Crystals of space group P2_1/m that contain nitrogen: lattice parameters c

For 9 crystals of space group P2_1/m that contain nitrogen, the lattice parameters c were calculated with r2SCAN, using the unnamed code, and are given below. The column of mean atomic mass was derived from the formulas alone.

\begin{tabular}{lrr}
\hline
crystal & c (Å) & mean atomic mass (u) \\
\hline
Ba2ZnAsN & 9.20 & 85.79 \\
SiGeSnN4 & 8.20 & 39.35 \\
Zr2N2O & 8.71 & 45.29 \\
Zr2HfN3 & 7.91 & 67.16 \\
YAl2N3 & 7.52 & 30.82 \\
Ge2SiN4 & 7.90 & 32.77 \\
Sc2GaInN4 & 10.50 & 41.31 \\
Si2GeN4 & 7.76 & 26.40 \\
Si2CN4 & 7.26 & 17.74 \\
\hline
\end{tabular}

Crystals with a higher mean atomic mass mostly had a larger lattice parameter c as well. The tendency did not hold for Zr2HfN3 and Sc2GaInN4. Zr2HfN3 had a mean atomic mass of 67.16 u and a lattice parameter c of 7.91 Å, while Sc2GaInN4 had 41.31 u and 10.50 Å, so the higher mean atomic mass came with the smaller lattice parameter c. Averaged over the 4 crystals that contain silicon, the lattice parameter c was 7.78 Å. For the rest it was 8.77 Å.